For this table we took 12 crystals that contain silver and ran PBE calculations in Quantum ESPRESSO 7.5 to get their mean nearest-neighbour distances. The mean atomic mass in the table was not a calculated result. It followed directly from the formula.

| crystal | structure | mean atomic mass (u) | mean nearest-neighbour distance (Å) |
|---|---|---|---|
| Ag2SnPbI6 | P4/m | 130.31 | 3.19 |
| SrAgBi | P6_3/mmc | 134.82 | 3.10 |
| AgAs3 | Cu3Au type | 83.16 | 3.02 |
| Hf6AgBi2 | P-62m | 177.42 | 2.91 |
| Ag2IBr | P4/nmm | 105.64 | 2.88 |
| AgSbSe2 | P4/mmm | 96.89 | 2.82 |
| Li2Ag | R3m | 40.58 | 2.79 |
| Mg2ZnAg3 | R-3m | 72.93 | 2.77 |
| Al2CuAg | Imm2 | 56.34 | 2.66 |
| AgBiO3 | R-3 | 72.97 | 2.20 |
| AgNbO3 | R3c | 49.75 | 2.00 |
| CrAg6SiO8 | R3 | 53.46 | 1.86 |

The largest mean nearest-neighbour distance in the table belonged to Ag2SnPbI6 (3.19 Å), and the smallest mean nearest-neighbour distance belonged to CrAg6SiO8 (1.86 Å). As a tendency rather than a strict rule, the crystals with the larger mean nearest-neighbour distances also had the higher mean atomic masses. Take Li2Ag and AgBiO3. Li2Ag had a larger mean nearest-neighbour distance (2.79 Å vs. 2.20 Å) but a lower mean atomic mass (40.58 u vs. 72.97 u), which went against the trend.